## A table of maximum atomic spin moment and orbital moment of the most magnetic element for crystals of two elements

Calculations with LDA, carried out in GPAW 26.7.0, give the maximum atomic spin moment and orbital moment of the most magnetic element of the 6 crystals of two elements listed below. Prior to the calculations reported here, each structure was relaxed with PBEsol. No calculation is needed for the mean atomic mass, which is given by the formula.

| crystal | max. spin moment of an atom (μB) | mean atomic mass (u) | orbital moment of the most magnetic element (μB) |
|---|---|---|---|
| MnIr3 (Cu3Au type) | 2.010 | 157.90 | 0.119 |
| CoPd (R-3m) | 1.838 | 82.68 | 0.117 |
| CoNi (WC type) | 1.612 | 58.81 | 0.074 |
| Ni2Pd (CdI2 type) | 0.724 | 74.60 | 0.068 |
| Mn3Ga (Cu3Au type) | 1.295 | 58.63 | 0.018 |
| Mn3Al (Cu3Au type) | 1.331 | 47.95 | 0.018 |

At one end of the range lies MnIr3, with a maximum atomic spin moment of 2.010 μB. At the other lies Ni2Pd, with 0.724 μB. A tendency can be seen for the maximum atomic spin moment to be larger in crystals whose orbital moment of the most magnetic element is higher. An exception to the tendency is found in Ni2Pd and Mn3Al, where the orbital moment of the most magnetic element is higher for Ni2Pd (0.068 μB versus 0.018 μB) while the maximum atomic spin moment of Ni2Pd is smaller (0.724 μB versus 1.331 μB).